## Surface energy and band gap of films with (100) faces that contain oxygen: calculated values

Please find below the surface energy and band gap of 8 films with (100) faces that contain oxygen, which I calculated with PBE in ABINIT 10.8.3.

| crystal | crystal structure | film | surface energy (J/m²) | band gap (eV) |
|---|---|---|---|---|
| CsClO3(100) | Pmn2_1 | 13.1 Å | 0.1 | 5.202 |
| SiO2(100) | rutile | 4.2 Å | 0.9 | 4.611 |
| HfTiO4(100) | P2_1 | 4.9 Å | 1.1 | 2.732 |
| SiGeO4(100) | Cmmm | 9.2 Å | 1.1 | 2.349 |
| RbAlO2(100) | Pna2_1 | 8.5 Å | 0.6 | 2.293 |
| TiSiO4(100) | Pmn2_1 | 8.5 Å | 1.3 | 2.187 |
| CaSc2CO2(100) | I4/mmm | 5.9 Å | 1.2 | 0.000 |
| SnSiO4(100) | C2 | 10.0 Å | 1.3 | 0.000 |

The band gap and the surface energy tend to move in opposite directions: crystals with a larger band gap mostly show a lower surface energy. This does not hold for HfTiO4(100) and RbAlO2(100). The band gap of HfTiO4(100) is larger, at 2.732 eV against 2.293 eV, but its surface energy is higher, at 1.1 J/m² against 0.6 J/m².